Below are the electron affinity, band gap and ionisation energy of 8 films that contain lead. Each value comes from an HSE03 calculation carried out in VASP 6.6.1. The calculations use crystal structures that had already been relaxed with another method, PBEsol.

| crystal | crystal structure | film | electron affinity (eV) | band gap (eV) | ionisation energy (eV) |
|---|---|---|---|---|---|
| CdPbSeS(11-20) | R3m | 6.1 Å | 3.0 | 2.56 | 5.530 |
| Pb4SeS3(11-20) | R-3m | 4.2 Å | 3.0 | 2.15 | 5.145 |
| Cd2SnPb2S5(11-20) | R3m | 8.0 Å | 3.3 | 1.84 | 5.114 |
| Pb5TeSe2S2(11-20) | R-3m | 8.6 Å | 3.4 | 1.48 | 4.923 |
| PbTe(100) | NiAs type | 4.5 Å | 3.7 | 1.33 | 5.025 |
| Pb3SeS2(10-10) | P-3m1 | 14.6 Å | 3.9 | 1.11 | 4.983 |
| PbSe(001) | rock salt | 15.3 Å | 3.6 | 0.97 | 4.596 |
| Pb2TeS(110) | P4/mmm | 12.6 Å | 3.8 | 0.82 | 4.594 |

Crystals with a larger band gap tend to have a higher ionisation energy as well. Not every pair fits, however. Compared with PbTe(100), Pb5TeSe2S2(11-20) has the larger band gap, 1.48 eV against 1.33 eV, and still its ionisation energy of 4.923 eV is lower than the 5.025 eV of PbTe(100). Of the crystals in the table, CdPbSeS(11-20) has the highest ionisation energy, at 5.530 eV, while Pb2TeS(110) has the lowest, at 4.594 eV.